The values in the table were not taken from experiment but calculated with PBEsol in SIESTA: they gave the effective electron mass and minimum direct gap of 15 single layers.

```
crystal      electron mass (mₑ)  minimum direct gap (eV)
Hf2TiS6                     0.5                    0.496
LaSnSbTe4                   0.3                    0.720
SnBiSbTe4                   0.1                    0.850
Al2GaIn3O6                  1.4                    0.918
YTe2I2                      1.5                    0.968
HfTe2I2                     0.6                    1.065
In2TeSe                     0.2                    1.246
Bi2Te3                      0.1                    1.332
Pt3Se5S                     0.3                    1.546
PdS2                        0.9                    1.623
W2SeS3                      0.4                    1.851
InI                         0.2                    2.061
Al2GaIn3S6                  0.4                    2.105
Ta2BiSbS4O4                 0.5                    2.158
Ta2BiPS4O4                  0.7                    2.453
```

Reading down the column, we found the largest minimum direct gap for Ta2BiPS4O4 (2.453 eV) and the smallest minimum direct gap for Hf2TiS6 (0.496 eV). In this table, the minimum direct gap and the effective electron mass showed no clear relation to each other. For the 6 entries that contain tellurium, the mean minimum direct gap came to 1.030 eV, whereas the other entries gave 1.690 eV.